**Band gap and minimum optical phonon frequency across crystals that contain strontium**

The table below lists the band gap and minimum optical phonon frequency of 10 crystals that contain strontium, all calculated with PBEsol in VASP 6.6.1.

| crystal | band gap (eV) | min. optical phonon at Γ (cm⁻¹) |
|---|---|---|
| BaSrPb2O6 (Fm-3m) | 0.0 | -190 |
| Sr2CaMoO6 (Fm-3m) | 2.1 | -188 |
| Sr2AgIO6 (Fm-3m) | 0.0 | -180 |
| SrHfO3 (Cmcm) | 4.0 | -76 |
| SrSbP (P4/nmm) | 0.0 | -76 |
| SrAg4Se2I2 (P4/mmm) | 0.9 | -48 |
| SrPd2BiP (I4mm) | 0.0 | -46 |
| SrAs2C (R-3m) | 0.6 | 72 |
| SrCd2Ag (P4/mmm) | 0.0 | 77 |
| SrMg2CO (P3m1) | 0.0 | 128 |

At the top end for minimum optical phonon frequency is SrMg2CO with 128 cm⁻¹. At the bottom is BaSrPb2O6 with -190 cm⁻¹. As far as this table goes, the minimum optical phonon frequency doesn't follow the band gap in any consistent way. PBEsol band gaps are typically on the small side compared with measurements. One thing to keep in mind with these phonon frequencies: the negative ones stand for imaginary frequencies, which point to the structure being unstable in this form.